This table covers 8 tin-doped crystals that contain phosphorus. For each crystal it gives the change in volume per atom, distance to the site's neighbours and maximum gap near the Fermi level. The values come from calculations with PBE, run in the unnamed code.

```
crystal,crystal structure,defect,change in volume (%),mean distance to neighbours (Å),max. gap near the Fermi level (eV)
Al6Sb3AsP2,Cm,"Sn-doped, cell of 48 atoms",0.83,2.6411,0.454
Al4SbAsP2,Pm,"Sn-doped, cell of 32 atoms",1.49,2.6211,0.349
GaIn2P3,Imm2,"Sn-doped, cell of 30 atoms",1.05,2.6041,0.511
Ga4As3P,R3m,"Sn-doped, −0.5% biaxial strain in the (0001) plane, cell of 32 atoms",1.38,2.6013,0.295
GaInP2,Pmn2_1,"Sn-doped, −2.25% biaxial strain in the (001) plane, cell of 32 atoms",1.73,2.5730,0.645
AlGa3P4,Amm2,"Sn-doped, cell of 32 atoms",1.96,2.5702,1.263
AlInP2,R3m,"Sn-doped, cell of 52 atoms",0.32,2.5541,1.287
Al6As3P2N,P31m,"Sn-doped, cell of 36 atoms",1.92,2.3450,0.570
```

As a rule, a larger distance to the site's neighbours goes with a smaller maximum gap near the Fermi level in this table. Sn-doped Al6Sb3AsP2 and Sn-doped Ga4As3P form an exception. Sn-doped Al6Sb3AsP2 has the larger distance to the site's neighbours of the two, with 2.6411 Å against 2.6013 Å. Its maximum gap near the Fermi level, however, is larger, with 0.454 eV against 0.295 eV. 4 crystals in the table contain arsenic. Their mean maximum gap near the Fermi level is 0.417 eV. The mean for the other crystals is 0.926 eV.